**Calculated maximum shift of a host atom, outward shift of the neighbours and defect formation energy of point defects in crystals that contain indium**

The maximum shift of a host atom, outward shift of the neighbours and defect formation energy in this table belong to 11 point defects in crystals that contain indium and result from calculations with SevenNet-l3i5 in SevenNet 0.13.0.

| crystal | crystal structure | defect | max. shift of a host atom (Å) | mean outward shift of neighbours (Å) | defect formation energy (eV) |
|---|---|---|---|---|---|
| AlGaIn2P4 | R3m | Ga-on-In antisite (site 2 of 2), cell of 32 atoms | 0.1 | -0.120 | -0.48 |
| Al2Ga3InP6 | Pm | In-on-Al antisite (site 1 of 2), cell of 24 atoms | 0.2 | 0.147 | 1.00 |
| Al3InO6 | R3 | Al-on-In antisite, cell of 40 atoms | 0.2 | -0.165 | -3.50 |
| Al2InP3 | Pmm2 | P vacancy (site 3 of 4), cell of 23 atoms | 0.7 | -0.114 | 3.32 |
| Ga2InAu2 | P6_3/mmc | Au-on-Ga antisite, cell of 30 atoms | 0.2 | 0.165 | 0.44 |
| AlGaInAs3 | P3m1 | Al-on-Ga antisite, cell of 24 atoms | 0.0 | -0.015 | -0.30 |
| InAgO2 | R-3m | In vacancy, cell of 27 atoms | 0.3 | 0.261 | 6.25 |
| AlIn5N6 | P3m1 | Al-on-In antisite (site 2 of 5), cell of 36 atoms | 0.3 | -0.225 | -2.79 |
| InAlN2 | I-42d | In vacancy, cell of 31 atoms | 0.3 | 0.283 | 5.60 |
| AlGaIn2O6 | P-6m2 | Ga-on-In antisite, cell of 30 atoms | 0.1 | -0.129 | -0.34 |
| AlInCdO4 | R3m | In-on-Al antisite, cell of 28 atoms | 0.3 | 0.192 | 3.66 |

Of all entries, the In vacancy in InAlN2 shows the largest outward shift of the neighbours (0.283 Å) and the Al-on-In antisite in AlIn5N6 the smallest (-0.225 Å). You can see a tendency for the outward shift of the neighbours to be larger where the defect formation energy is higher. The tendency breaks for the P vacancy in Al2InP3 and the Au-on-Ga antisite in Ga2InAu2. With 3.32 eV against 0.44 eV, the defect formation energy of the P vacancy in Al2InP3 is higher, yet its outward shift of the neighbours (-0.114 Å) is smaller than that of the Au-on-Ga antisite in Ga2InAu2 (0.165 Å). For the defect energies, we use neutral defects and exchange atoms with the pure elements.